Results for crystals that contain tantalum: bulk modulus, volume per atom and longitudinal speed of sound

The table lists the bulk modulus, volume per atom and longitudinal speed of sound of 10 crystals that contain tantalum, calculated with MACE-MPA-0 in MACE.

```
crystal	structure	bulk modulus (GPa)	volume per atom (Å³)	longitudinal speed of sound (km/s)
Ta3Nb2C5	C2/m	363	11.297	7.39
Ta5Nb5N12	P321	284	11.280	6.99
TaNb2CN2	C2/m	332	11.109	6.56
Ta3WSi4Ge4	Cm	175	15.185	5.65
Ta3C2N	R32	313	11.426	5.62
Ta5VN3	Cm	294	13.129	5.60
Ta2Cr2CN3	C2/m	195	9.455	5.52
Ta2MoN3	P3	246	11.125	5.21
ScTaGa2	Pmmm	122	17.252	4.79
TaAlWC	R3m	177	14.246	4.63
```

Most crystals with a higher longitudinal speed of sound also show a higher bulk modulus. Ta3WSi4Ge4 departs from the tendency relative to Ta2MoN3: a higher longitudinal speed of sound (5.65 km/s against 5.21 km/s) with a lower bulk modulus (175 GPa against 246 GPa). Ta5Nb5N12 also runs against the tendency. Its longitudinal speed of sound is higher than that of Ta3C2N (6.99 km/s against 5.62 km/s), yet its bulk modulus is lower than that of Ta3C2N (284 GPa against 313 GPa).